For 10 films with (001) faces that contain carbon, the work function and density of states near the Fermi level were calculated in Quantum ESPRESSO with PBE, and the table collects the results. Structural relaxation had been done separately, with PBEsol.

```
crystal        crystal structure                     film  work function (eV)  DOS within 0.2 eV of the Fermi level (states/eV per atom)
TiC(001)                       –  11 Å, Ti at the surface               4.564                                                      0.158
Zr2Ti3C5(001)                  –  11 Å, Zr at the surface               3.513                                                      0.220
Ti3Nb2C5(001)                  –  11 Å, Nb at the surface               3.480                                                      0.226
Hf2TiC3(001)                Immm                   19.1 Å               3.412                                                      0.242
Ti3V2C5(001)                   –   11 Å, V at the surface               4.207                                                      0.300
Ti7C2N5(001)                C2/m                   13.2 Å               2.966                                                      0.340
TaC(001)               rock salt                    4.4 Å               3.250                                                      0.358
Ta2NbC3(001)              I4/mmm                    6.7 Å               3.552                                                      0.383
Sr2AuC(001)                 Cmcm                   12.5 Å               2.901                                                      0.880
Co2C(001)                   Pnnm                   11.4 Å               5.125                                                      1.224
```

Co2C(001) had the largest work function, 5.125 eV, and Sr2AuC(001) the smallest, 2.901 eV. We saw no clear link between the density of states near the Fermi level and the work function of these crystals.